Band gap, maximum zone-centre phonon frequency without LO shift and minimum optical phonon frequency across crystals of space group R3m

Below you'll find band gap, maximum zone-centre phonon frequency without LO shift and minimum optical phonon frequency for 13 crystals of space group R3m. These are calculated values. I used Quantum ESPRESSO with PBEsol. The mean atomic mass only depends on the formula. It isn't one of the calculated values.

| crystal | mean atomic mass (u) | band gap (eV) | max. phonon at Γ, no LO shift (cm⁻¹) | min. optical phonon at Γ (cm⁻¹) |
|---|---|---|---|---|
| GaInAs2 | 84 | 0.00 | 247 | 47 |
| ZnCd3SeS3 | 72 | 0.98 | 288 | 48 |
| MgZnSe2 | 62 | 1.56 | 294 | 50 |
| Zn2SeS | 60 | 1.42 | 304 | 60 |
| BaHfN2 | 86 | 1.67 | 777 | 68 |
| ZnAlAsS | 50 | 1.16 | 407 | 69 |
| NaAgBrCl | 62 | 2.10 | 168 | 74 |
| Li2ZnCdP2 | 42 | 0.97 | 392 | 78 |
| InBP2 | 47 | 0.00 | 719 | 82 |
| MgSc2O4 | 25 | 2.93 | 650 | 110 |
| ScBN2 | 21 | 2.46 | 977 | 166 |
| Al2CO | 20 | 0.00 | 767 | 186 |
| LiHO | 8 | 4.71 | 3606 | 358 |

GaInAs2 has the lowest minimum optical phonon frequency here, 47 cm⁻¹. At the other end is LiHO, with 358 cm⁻¹. There is a rough inverse trend. A higher minimum optical phonon frequency mostly comes with a lower mean atomic mass.

ZnCd3SeS3 and BaHfN2 are a counterexample. With 68 cm⁻¹ against 48 cm⁻¹, BaHfN2 has the higher minimum optical phonon frequency. But its mean atomic mass is higher: 86 u, against 72 u for ZnCd3SeS3. The 3 crystals that contain oxygen have a mean minimum optical phonon frequency of 218 cm⁻¹. The others average 74 cm⁻¹. The minimum optical phonon frequency is almost equal for BaHfN2 (68 cm⁻¹) and ZnAlAsS (69 cm⁻¹). The mean atomic mass is not. It is 86 u for BaHfN2 and 50 u for ZnAlAsS.